We calculated density, band gap and volume per atom for 7 crystals of space group Cmmm with rVV10 in the unnamed plane-wave code, and the results are collected in the table below.

<table>
<tr><th>crystal</th><th>density (g/cm³)</th><th>band gap (eV)</th><th>volume per atom (Å³)</th></tr>
<tr><td>RbKAl2H8</td><td>2.128</td><td>2.5</td><td>12.1</td></tr>
<tr><td>RbKAl2Cl8</td><td>2.428</td><td>3.5</td><td>26.3</td></tr>
<tr><td>RbKAl2F8</td><td>3.367</td><td>6.8</td><td>13.6</td></tr>
<tr><td>RbKAl2Br8</td><td>3.471</td><td>2.0</td><td>32.6</td></tr>
<tr><td>SnBr2F2</td><td>3.728</td><td>0.9</td><td>28.2</td></tr>
<tr><td>SnSiO4</td><td>5.665</td><td>1.6</td><td>10.3</td></tr>
<tr><td>GeSnO4</td><td>6.271</td><td>0.4</td><td>11.3</td></tr>
</table>

GeSnO4 comes out on top for density with 6.271 g/cm³, while RbKAl2H8 sits at the bottom with 2.128 g/cm³. In most cases a higher density goes along with a smaller band gap. RbKAl2F8 goes against this: its density is higher than that of RbKAl2H8 (3.367 g/cm³ against 2.128 g/cm³), yet its band gap is larger (6.8 eV against 2.5 eV). Averaged over the 4 crystals that contain potassium, the density is 2.849 g/cm³. The others average 5.221 g/cm³.